# Indium-doped crystals compared by distance to the site's neighbours, substitution energy and change in volume per atom

Below are the distance to the site's neighbours, substitution energy and change in volume per atom of 8 indium-doped crystals. Each value was computed with r2SCAN+rVV10 in VASP 6.6.1.

| crystal | crystal structure | defect | mean distance to neighbours (Å) | substitution energy (eV) | change in volume (%) |
|---|---|---|---|---|---|
| SnSb2Te2Se2 | R3m | In-doped, cell of 28 atoms | 2.754 | −0.13 | −1.348 |
| Ge2Sn2Te3Se | Pm | In-doped, cell of 32 atoms | 3.285 | 0.27 | −0.874 |
| NbWTe2S2 | P-6m2 | In-doped, cell of 24 atoms | 2.630 | 2.88 | 4.753 |
| NbMoSe3S | P3m1 | In-doped, cell of 36 atoms | 2.753 | 3.68 | 2.304 |
| Nb2WMoS8 | Pmm2 | In-doped, cell of 24 atoms | 2.572 | 4.19 | 2.828 |
| Pt4Se7S | Pm | In-doped, cell of 24 atoms | 2.688 | −0.09 | 0.665 |
| TiMoTe2S2 | P-6m2 | In-doped, cell of 24 atoms | 2.642 | 2.86 | 4.424 |
| Pb2Bi2Te5 | P-3m1 | In-doped, cell of 36 atoms | 2.890 | 0.22 | −0.941 |

In most of the table, where the distance to the site's neighbours is larger, the change in volume per atom is smaller. In-doped Ge2Sn2Te3Se and In-doped SnSb2Te2Se2 run against this tendency. Although the distance to the site's neighbours of In-doped Ge2Sn2Te3Se is larger, 3.285 Å as against 2.754 Å, its change in volume per atom (−0.874 %) is larger than that of In-doped SnSb2Te2Se2 (−1.348 %). The defects carry no charge, and the atoms added or removed are exchanged with the pure elements.